Distance to the site's neighbours and change in volume per atom for point defects in crystals that contain oxygen

The table lists the distance to the site's neighbours and change in volume per atom of 9 point defects in crystals that contain oxygen, calculated with PET-OMat-S+D3(BJ) in UPET 0.3.1.

| crystal | crystal structure | defect | mean distance to neighbours (Å) | change in volume (%) |
|---|---|---|---|---|
| SiCO4 | P2_1 | Ga-doped, cell of 24 atoms | 1.83 | 15.79 |
| LiAlO2 | P4_12_12 | Zn-doped, cell of 32 atoms | 2.03 | 2.51 |
| SnSiO4 | I-4 | 5% F | 1.64 | 2.09 |
| ZnBe3O4 | I-42m | Al-doped, +0.5% biaxial strain in the (001) plane, cell of 40 atoms | 1.77 | 1.98 |
| AlInO3 | R32 | 16.7% N | 2.07 | 1.73 |
| CaO2 | C2/c | 25% Y | 2.34 | 0.41 |
| Ca2Nb2O7 | Fd-3m | Na-doped, cell of 44 atoms | 2.39 | 0.40 |
| Y2Ge2O7 | Fd-3m | Al-doped, cell of 44 atoms | 1.93 | -0.17 |
| Sr2CrClO4 | Pbcm | Se-doped, cell of 32 atoms | 3.54 | -0.19 |

Crystals with a larger change in volume per atom mostly have a smaller distance to the site's neighbours. Counterexample: Ga-doped SiCO4 and SnSiO4 with 5% F. Change in volume per atom: 15.79 % and 2.09 %. Distance to the site's neighbours: 1.83 Å and 1.64 Å. So Ga-doped SiCO4 has the larger change in volume per atom and yet the larger distance to the site's neighbours.